# Values of lattice parameter a, maximum zone-centre phonon frequency without LO shift, elastic constant C12 and minimum optical phonon frequency in crystals with the half-Heusler structure that contain silicon

The table lists the lattice parameter a, maximum zone-centre phonon frequency without LO shift, elastic constant C12 and minimum optical phonon frequency of 9 crystals with the half-Heusler structure that contain silicon. All values come from calculations with SevenNet-l3i5 in SevenNet 0.13.0.

| crystal | a (Å) | max. phonon at Γ, no LO shift (cm⁻¹) | C12 (GPa) | min. optical phonon at Γ (cm⁻¹) |
|---|---|---|---|---|
| PtSiPb | 6.403 | 132.0 | 82 | 31.93 |
| CdPtSi | 6.158 | 169.6 | 85 | 89.65 |
| MnHgSi | 6.263 | 170.7 | 129 | 125.56 |
| ZnPtSi | 5.882 | 184.6 | 132 | 148.50 |
| HfPtSi | 6.099 | 231.5 | 129 | 173.98 |
| HfCoSi | 5.792 | 287.1 | 93 | 200.35 |
| NiRuSi | 5.473 | 311.5 | 311 | 233.64 |
| TiCoSi | 5.544 | 315.5 | 159 | 265.41 |
| VCoSi | 5.448 | 357.8 | 198 | 255.49 |

At 357.8 cm⁻¹, the maximum zone-centre phonon frequency without LO shift of VCoSi is the highest in the table. The lowest maximum zone-centre phonon frequency without LO shift belongs to PtSiPb, with 132.0 cm⁻¹. Crystals with a higher maximum zone-centre phonon frequency without LO shift tend to have a higher minimum optical phonon frequency as well, though not in every case. One exception involves VCoSi and TiCoSi. The maximum zone-centre phonon frequency without LO shift of VCoSi (357.8 cm⁻¹) exceeds that of TiCoSi (315.5 cm⁻¹), while its minimum optical phonon frequency (255.49 cm⁻¹) is lower than that of TiCoSi (265.41 cm⁻¹). The 3 crystals that contain cobalt have a mean maximum zone-centre phonon frequency without LO shift of 320.1 cm⁻¹, the others a mean of 200.0 cm⁻¹.